This table contains calculated values of maximum zone-centre phonon frequency without LO shift and formation energy for 19 crystals that contain tellurium. All calculations were done in UPET using PET-MAD-S 1.6+D3(BJ).

```
crystal      structure  max. phonon at Γ, no LO shift (cm⁻¹)  formation energy (eV/atom)
CdHg4Te5           R3m                                 151.1                       −0.26
Cd2Hg2Te3Se         Cm                                 164.4                       −0.39
HgZnTe2          P-4m2                                 179.0                       −0.37
ZnCd4Te4Se       I-4m2                                 188.5                       −0.58
InTeCl          P6_3mc                                 218.4                       −0.77
ZnCd4Te3Se2        R3m                                 220.0                       −0.62
Zn4Te2SeS         Amm2                                 279.3                       −0.71
Hf4TeSe6S           Pm                                 286.9                       −1.52
GaTlTeSe         P-6m2                                 288.1                       −0.36
BiPTe2Se           R3m                                 293.5                       −0.07
GaInTeSe         P-6m2                                 294.5                       −0.56
Ga7InTe3Se5       P3m1                                 305.8                       −0.57
Ga4TeSe2S         P3m1                                 325.2                       −0.62
Mg6Te4SeS         C222                                 329.0                       −1.21
Mg5Te4S          I-4m2                                 334.5                       −1.17
Ga4TeSeS2         P3m1                                 335.6                       −0.65
Mo4Te3Se5         P3m1                                 344.4                       −0.56
W2Mo2Te5S3          Pm                                 375.9                       −0.47
GaAgTeS            R3m                                 388.9                       −0.42
```

- BiPTe2Se has the highest formation energy (−0.07 eV/atom) and Hf4TeSe6S the lowest (−1.52 eV/atom).
- The values show no clear connection between formation energy and maximum zone-centre phonon frequency without LO shift.
- Separating the 8 crystals that contain sulfur from the others gives mean formation energies of −0.85 eV/atom and −0.46 eV/atom, respectively.

These results do not indicate whether every listed crystal can be made. Some of the crystals exist only on paper.